**Crystals that contain oxygen: volume per atom and shear modulus**

We ran MACE-MPA-0+D3(BJ) calculations in MACE 0.3.16 for 8 crystals that contain oxygen and report their volume per atom and shear modulus in the following table. The mean atomic mass is listed for reference and follows from the formula, not from any calculation.

```
crystal,structure,volume per atom (Å³),mean atomic mass (u),shear modulus (GPa)
BaZrAl2O6,P4/mmm,10.64,37.85,117.00
GaInO3,R3c,11.21,46.51,74.80
Si2N2O,Cmc2_1,11.90,20.04,90.60
HfO2,rutile,12.57,70.16,103.57
La4Sc3InO12,P-1,13.48,49.87,75.54
TaNbTl2O6,P4/mmm,13.55,77.86,88.12
CdO,P4_2/mnm,17.42,64.20,14.48
CsRbAs2O4,Pmc2_1,21.20,54.03,8.18
```

As a rule, the volume per atom tends to be smaller where the shear modulus is higher. An example that does not fit is HfO2, whose shear modulus (103.57 GPa) is higher than that of GaInO3 (74.80 GPa), although its volume per atom (12.57 Å³) is larger than that of GaInO3 (11.21 Å³). Of all entries, BaZrAl2O6 has the highest shear modulus (117.00 GPa), while CsRbAs2O4 has the lowest (8.18 GPa).